The table lists the defect formation energy and gap between filled and empty levels of 8 point defects in crystals that contain silicon, calculated with PBEsol in ABINIT.

```
crystal    crystal structure                                               defect  defect formation energy (eV)  gap between filled and empty levels (eV)
Si4SnC5                  I-4  C vacancy (next to 3 Si and 1 Sn), cell of 29 atoms                         3.235                                     0.448
Zr3Si3N8                  R3           N vacancy (next to 3 Si), cell of 27 atoms                         4.666                                     0.000
SiO2                      P1                     H interstitial, cell of 25 atoms                         2.306                                     4.480
Si14GeSn               P-42m           Si vacancy (site 5 of 5), cell of 31 atoms                         3.140                                     0.000
SiC              zinc blende                   C-on-Si antisite, cell of 54 atoms                         3.137                                     1.236
Si7Sn                  I-42m                         Sn vacancy, cell of 31 atoms                         2.783                                     0.732
HfSi4GeN8                I-4                         Si vacancy, cell of 27 atoms                        10.365                                     0.000
Si3N4                  I-43d                         Si vacancy, cell of 27 atoms                         8.097                                     0.000
```

As the defect formation energy rises, the gap between filled and empty levels mostly drops, though not in every case. Despite a defect formation energy of 3.235 eV, higher than the 3.140 eV of the Si vacancy in Si14GeSn, the C vacancy in Si4SnC5 has a gap between filled and empty levels of 0.448 eV, which is larger than the 0.000 eV of the Si vacancy in Si14GeSn. Averaged over the 3 entries that contain nitrogen, the gap between filled and empty levels is 0.000 eV. For the rest it is 1.379 eV. Each defect is neutral, with its energy given for atoms exchanged with the pure elements.